Mean nearest-neighbour distances for a set of crystals of space group Pmm2 that contain antimony

VASP 6.6.1 was used to compute the mean nearest-neighbour distances of 16 crystals of space group Pmm2 that contain antimony with PBEsol. The table collects the results. No calculation went into the mean atomic mass. The formula determines it.

| crystal | mean nearest-neighbour distance (Å) | mean atomic mass (u) |
|---|---|---|
| Al4SbPN2 | 2.137 | 36 |
| Al4SbAs3 | 2.487 | 57 |
| AlIn3SbN3 | 2.138 | 67 |
| Ga2In2SbP3 | 2.453 | 73 |
| GaIn5SbP5 | 2.536 | 77 |
| Cu3SbSe4 | 2.400 | 79 |
| AlIn3Sb2N2 | 2.268 | 80 |
| Al2GaIn3Sb3As3 | 2.584 | 88 |
| In4Sb2PN | 2.530 | 93 |
| Cu6Ag6Sn3Sb | 2.748 | 94 |
| In8SbAs6P | 2.624 | 95 |
| AlGa2InSb4 | 2.680 | 96 |
| BaMg2PbSb | 3.030 | 103 |
| Ag12Sn3Sb | 2.918 | 111 |
| Ga3In2TlSb6 | 2.711 | 114 |
| Ag3Au3Sb2 | 2.865 | 145 |

At the top for mean nearest-neighbour distance stands BaMg2PbSb, with 3.030 Å. At the bottom stands Al4SbPN2, with 2.137 Å. As a rule, the mean nearest-neighbour distance goes up with the mean atomic mass. It is a tendency, not a law. AlIn3Sb2N2 and Al4SbAs3 go against the trend. The mean atomic mass is 80 u for AlIn3Sb2N2 and 57 u for Al4SbAs3. But the mean nearest-neighbour distance is 2.268 Å for AlIn3Sb2N2 and 2.487 Å for Al4SbAs3, so it is smaller for AlIn3Sb2N2. AlGa2InSb4 breaks the pattern too when set beside Cu6Ag6Sn3Sb. It has the higher mean atomic mass of the two, 96 u against 94 u. Its mean nearest-neighbour distance of 2.680 Å is still smaller than the 2.748 Å found for Cu6Ag6Sn3Sb. One caution applies. Some of these crystals exist only on paper, and calculations like these do not reveal which ones can be made.